Below, minimum direct gap, electron affinity and ionisation energy for 18 films that contain selenium. All of it was calculated in VASP 6.6.1 at the LDA level. The atoms sit where a prior PBE relaxation put them.

| crystal | crystal structure | film | minimum direct gap (eV) | electron affinity (eV) | ionisation energy (eV) |
|---|---|---|---|---|---|
| Li2Nb2SeO5(10-11) | – | 9 Å, Se at the surface | 2.08 | 4.8 | 6.85 |
| ZnCdTeSe(11-20) | R3m | 19.7 Å | 0.84 | 4.8 | 5.61 |
| Cd3SeS2(11-20) | P3m1 | 8.5 Å | 1.40 | 4.7 | 6.12 |
| HgCdSe2(11-20) | P3m1 | 6.6 Å | 1.25 | 4.7 | 5.95 |
| Cd4SeS3(010) | Cm | 8.5 Å | 1.60 | 4.6 | 6.24 |
| ZnHgSe2(11-20) | P3m1 | 6.3 Å | 1.35 | 4.6 | 5.98 |
| BiSeCl(001) | Pnma | 7.8 Å | 1.73 | 4.6 | 6.27 |
| ZnCd2SeS2(11-20) | P3m1 | 8.3 Å | 1.53 | 4.6 | 6.15 |
| Zn2CdSe2S(010) | Cm | 8.1 Å | 1.62 | 4.4 | 6.03 |
| Al2SeS(100) | Pmn2_1 | 9.4 Å | 1.24 | 4.4 | 5.36 |
| BeCdTeSe(11-20) | P3m1 | 12.5 Å | 1.39 | 4.3 | 5.70 |
| BiSeI(010) | Pnma | 8.4 Å | 1.87 | 4.1 | 5.96 |
| Sn2Sb2Se5(010) | Cm | 11.8 Å | 0.89 | 4.1 | 4.99 |
| LiGaSe2(11-20) | R3m | 4.1 Å | 2.47 | 4.0 | 6.48 |
| MgZnSe2(10-10) | P6_3mc | 3.6 Å | 2.30 | 3.9 | 6.20 |
| Pb2SeS(110) | P4/mmm | 12.2 Å | 1.04 | 3.7 | 4.77 |
| Pb3SeS2(11-20) | P-3m1 | 8.6 Å | 1.30 | 3.7 | 4.94 |
| BeSe(11-20) | wurtzite | 14.6 Å | 2.97 | 3.2 | 6.14 |

Sort by ionisation energy and the minimum direct gap mostly climbs along, though a few crystals step out of line. The trend fails for BiSeCl(001) and BeSe(11-20). BiSeCl(001) leads in ionisation energy, 6.27 eV to 6.14 eV, and yet its minimum direct gap of 1.73 eV is smaller than the 2.97 eV of BeSe(11-20).

With ionisation energy values of 6.12 eV and 6.20 eV, Cd3SeS2(11-20) and MgZnSe2(10-10) are close. Their minimum direct gaps, 1.40 eV and 2.30 eV, are far apart. BeSe(11-20) has the largest minimum direct gap in the table, 2.97 eV, while ZnCdTeSe(11-20) has the smallest, 0.84 eV.